### Table of mean nearest-neighbour distance and surface energy for films that contain nitrogen

This table contains 15 films that contain nitrogen together with their mean nearest-neighbour distance and surface energy. None of the values were taken from elsewhere, since I calculated all of them with PET-MAD-S 1.6 in UPET.

```
crystal,crystal structure,film,mean nearest-neighbour distance (Å),surface energy (J/m²)
Zr2Hf2C3N(11-20),R-3m,8.2 Å,2.21,3.526
Hf2Ti2CN3(11-20),R-3m,6.3 Å,2.07,3.159
YIn2N3(10-10),P-3m1,5.9 Å,2.15,2.518
YScN2(010),C2/m,14.9 Å,2.22,2.402
HfTi3N2(010),Amm2,10.4 Å,2.08,2.333
ZnSiN2(010),Pna2_1,12.6 Å,1.78,2.148
InAlN2(110),I-42d,5.0 Å,1.88,1.980
HfTi2CN2(110),I4/mmm,6.6 Å,2.10,1.463
ZnGeN2(11-20),R3m,6.4 Å,1.83,1.371
Zr2HfTi2N5(110),I4/mmm,6.7 Å,2.14,1.367
ZrHf2Ti2N5(110),I4/mmm,8.8 Å,2.13,1.363
HfMoN2(11-20),P-6m2,7.2 Å,2.08,1.229
InBAsN(11-20),R3m,5.2 Å,1.76,0.881
Ga2PN(11-20),R3m,3.5 Å,1.96,0.462
In3AsPN(11-20),P3m1,7.9 Å,2.34,0.454
```

I found the largest mean nearest-neighbour distance for In3AsPN(11-20), at 2.34 Å, while the smallest belongs to InBAsN(11-20), at 1.76 Å. I could not find any clear relation between the surface energy and the mean nearest-neighbour distance in this table.